The density, band gap and mean nearest-neighbour distance given here for 11 crystals of space group Cm are calculated values, obtained with GFN1-xTB in tblite 0.8.0. The mean atomic mass listed in the table is obtained from the formula alone.

| crystal | mean atomic mass (u) | density (g/cm³) | band gap (eV) | mean nearest-neighbour distance (Å) |
|---|---|---|---|---|
| Si8GeC3 | 27.78 | 2.686 | 0.00 | 2.012 |
| GaB5P6 | 25.80 | 3.141 | 0.59 | 2.023 |
| Ge5SnC6 | 46.16 | 6.122 | 2.59 | 1.987 |
| Ge9Pb | 86.09 | 5.552 | 0.00 | 2.518 |
| TaSi5Ge3C3 | 47.94 | 4.994 | 0.00 | 2.066 |
| TaSi4Ge5 | 65.64 | 4.770 | 0.00 | 2.436 |
| W3SeS5 | 87.87 | 8.480 | 1.70 | 2.427 |
| SiSnC8 | 24.29 | 5.115 | 0.00 | 1.634 |
| AlB5AsN5 | 18.83 | 2.663 | 0.00 | 1.540 |
| SiGe3 | 61.49 | 4.305 | 0.24 | 2.476 |
| Cu2BrCl | 60.61 | 4.453 | 1.98 | 2.409 |

Values of mean nearest-neighbour distance extend from 1.540 Å, calculated for AlB5AsN5, up to 2.518 Å, calculated for Ge9Pb. Crystals with a larger mean nearest-neighbour distance tend to have a higher mean atomic mass as well. An exception is formed by GaB5P6 and Ge5SnC6: GaB5P6 has the larger mean nearest-neighbour distance (2.023 Å against 1.987 Å), yet its mean atomic mass is lower (25.80 u against 46.16 u).